**Point defects in crystals that contain tellurium: maximum shift of a host atom, outward shift of the neighbours and defect formation energy**

For 8 point defects in crystals that contain tellurium, the maximum shift of a host atom, outward shift of the neighbours and defect formation energy given here were calculated with MACE-MPA-0+D3(BJ), using MACE.

```
crystal    crystal structure                                                                                defect  max. shift of a host atom (Å)  mean outward shift of neighbours (Å)  defect formation energy (eV)
Mo2TeSe3                P3m1                                    Se-on-Mo antisite (next to 6 Se), cell of 24 atoms                            0.2                                  0.12                         3.724
Ga4TeSe2S               P3m1                                            Se vacancy (site 1 of 2), cell of 31 atoms                            0.1                                 -0.10                         2.998
Mo4TeSe7                P3m1                                            Mo vacancy (site 1 of 4), cell of 47 atoms                            0.2                                 -0.13                         2.705
Sb2Te2Se                  P1                                            Se vacancy (6-fold site), cell of 29 atoms                            0.1                                 -0.07                         1.741
BiSbTe2Se                R3m                Bi vacancy, +2.4% biaxial strain in the (0001) plane, cell of 34 atoms                            0.1                                  0.01                         1.689
InTe                     R3m  In vacancy (site 1 of 2), +1.2% biaxial strain in the (0001) plane, cell of 27 atoms                            1.3                                 -0.70                         1.524
Sb4Te5Se                  Pm                                     Se-on-Sb antisite (site 2 of 4), cell of 30 atoms                            0.2                                  0.02                         0.792
Bi3SbTe6                   –                              Sb-on-Bi antisite (site 1 of 3), sheet, cell of 20 atoms                            0.1                                 -0.06                         0.291
```

At 0.12 Å, the outward shift of the neighbours of the Se-on-Mo antisite in Mo2TeSe3 is the largest listed here. The smallest value, -0.70 Å, is that of the In vacancy in InTe. The maximum shift of a host atom does not follow the outward shift of the neighbours in any clear way here.